Results for crystals that contain potassium: minimum direct gaps

Here we summarize WC calculations in ABINIT 10.8.3 of the minimum direct gaps for 10 crystals that contain potassium. Structure relaxation had been done separately, with r2SCAN. Only the mean atomic mass is not a calculated result. It is obtained from the chemical formula.

| crystal | minimum direct gap (eV) | mean atomic mass (u) |
|---|---|---|
| KN3 (R-3m) | 4.6 | 20 |
| K2ScBO4 (F-43m) | 3.0 | 25 |
| K2GaBO4 (F-43m) | 3.5 | 28 |
| KPTeH2O3 (Cm) | 3.1 | 31 |
| K2InBO4 (F-43m) | 2.1 | 33 |
| KNbO3 (R3m) | 3.2 | 36 |
| K2PtCl6 (Fm-3m) | 1.7 | 54 |
| K3AuO (Pm-3m) | 0.6 | 66 |
| KPbCl3 (cubic perovskite) | 1.9 | 71 |
| KPbBr3 (cubic perovskite) | 1.5 | 97 |

Of all the crystals listed, KN3 has the largest minimum direct gap (4.6 eV) and K3AuO the smallest (0.6 eV). The mean atomic mass and the minimum direct gap tend to move in opposite directions, so a higher mean atomic mass usually comes with a smaller minimum direct gap. The trend does not hold for KNbO3 and K2ScBO4. With 36 u against 25 u, KNbO3 has the higher mean atomic mass, and still its minimum direct gap, at 3.2 eV, is larger than that of K2ScBO4, at 3.0 eV.